Calculated minimum direct gaps of crystals of three elements

The table lists 10 crystals of three elements with their minimum direct gaps, calculated with optB88-vdW in Quantum ESPRESSO 7.5. Prior to these calculations, all structures had been relaxed with PBE+D3(BJ). Unlike the other columns, the mean atomic mass is fixed by the formula.

<table>
<tr><th>crystal</th><th>structure</th><th>mean atomic mass (u)</th><th>minimum direct gap (eV)</th></tr>
<tr><td>Au2IBr</td><td>I4_1md</td><td>150.2</td><td>2.09</td></tr>
<tr><td>Au2BrCl</td><td>I4_1md</td><td>127.3</td><td>1.77</td></tr>
<tr><td>Au2BrF</td><td>I4_1md</td><td>123.2</td><td>0.77</td></tr>
<tr><td>WSeS</td><td>P3m1</td><td>98.3</td><td>0.98</td></tr>
<tr><td>CuBiS2</td><td>Pnma</td><td>84.2</td><td>0.72</td></tr>
<tr><td>SnSeS</td><td>P1</td><td>76.6</td><td>0.89</td></tr>
<tr><td>Ga2SeS</td><td>R3m</td><td>62.6</td><td>1.04</td></tr>
<tr><td>CuSbS2</td><td>Pnma</td><td>62.4</td><td>1.00</td></tr>
<tr><td>YCuS2</td><td>Pnma</td><td>54.1</td><td>1.18</td></tr>
<tr><td>ZnCdCl4</td><td>C2/m</td><td>53.3</td><td>3.70</td></tr>
</table>

The largest minimum direct gap in the table is found for ZnCdCl4 (3.70 eV), the smallest for CuBiS2 (0.72 eV). Sorting by the minimum direct gap gives no clear ordering of the mean atomic mass. A mean minimum direct gap of 0.97 eV is found for the 6 crystals that contain sulfur, against 2.08 eV for the rest.